## Band gap and effective electron mass in a set of crystals that contain aluminium

We calculated the band gap and effective electron mass of 6 crystals that contain aluminium with vdW-DF, using SIESTA 5.4.2. The table shows the results. The crystal structures had been relaxed with r2SCAN before these calculations. The column for mean atomic mass follows from the formula of each crystal and does not depend on the calculations.

| crystal | mean atomic mass (u) | band gap (eV) | electron mass (mₑ) |
|---|---|---|---|
| AlGaIn3As4P (Cm) | 77 | 0.379 | 0.036 |
| AlGa2In2As4P (Cm) | 73 | 0.527 | 0.046 |
| AlGa3InAs4P (Cm) | 68 | 0.678 | 0.056 |
| AlInO3 (R32) | 38 | 2.748 | 0.279 |
| Sc3AlInN5 (Imm2) | 35 | 0.911 | 0.359 |
| LaScAl2O6 (Imm2) | 33 | 3.693 | 1.753 |

The ranking by mean atomic mass and the ranking by effective electron mass are exact mirror images for all crystals in the table. The effective electron mass ranges from 0.036 mₑ for AlGaIn3As4P to 1.753 mₑ for LaScAl2O6.